**Calculated distance to the site's neighbours and change in volume per atom of point defects in crystals that contain hafnium**

Listed here are 13 point defects in crystals that contain hafnium together with their distance to the site's neighbours and change in volume per atom, each obtained from a PET-OMat-S calculation in UPET.

```
crystal,crystal structure,defect,mean distance to neighbours (Å),change in volume (%)
Zr2Hf3N5,R-3m,20% Cl,2.900,12.428
Hf3Ge3N8,P-6,"Bi-doped, cell of 28 atoms",2.209,3.877
Ba2ZrHfO6,P4/mmm,16.7% F,2.250,2.156
Zr4Hf,P-6m2,25% Y,3.314,1.685
Hf4CN3,Cmmm,25% Zr,2.311,0.992
Hf2SiGeO8,I-4,6.25% N,1.834,0.808
HfP,P6_3/mmc,"Se-doped, cell of 32 atoms",2.686,0.800
Hf2Ta3Nb3C8,Cm,12.5% O,2.371,0.360
HfWN2,P-6m2,11.1% Zr,2.338,0.237
HfWO5,Pmc2_1,10% P,2.447,-0.052
HfTiCN,P4/mmm,"Mn-doped, cell of 32 atoms",2.248,-0.371
HfTe2,Fd-3m,"Ti-doped, cell of 48 atoms",2.826,-0.782
HfTa2C3,P-3m1,"Mn-doped, cell of 24 atoms",2.202,-1.480
```

No clear connection between the change in volume per atom and the distance to the site's neighbours can be seen among these crystals. Hf2SiGeO8 with 6.25% N and Se-doped HfP have nearly the same change in volume per atom, 0.808 % and 0.800 %, but clearly different distances to the site's neighbours, 1.834 Å and 2.686 Å. For the 3 crystals in the table that contain zirconium, the mean change in volume per atom comes to 5.423 %. The remaining crystals have a mean of 0.439 %. The change in volume per atom ranges from -1.480 % for Mn-doped HfTa2C3 to 12.428 % for Zr2Hf3N5 with 20% Cl.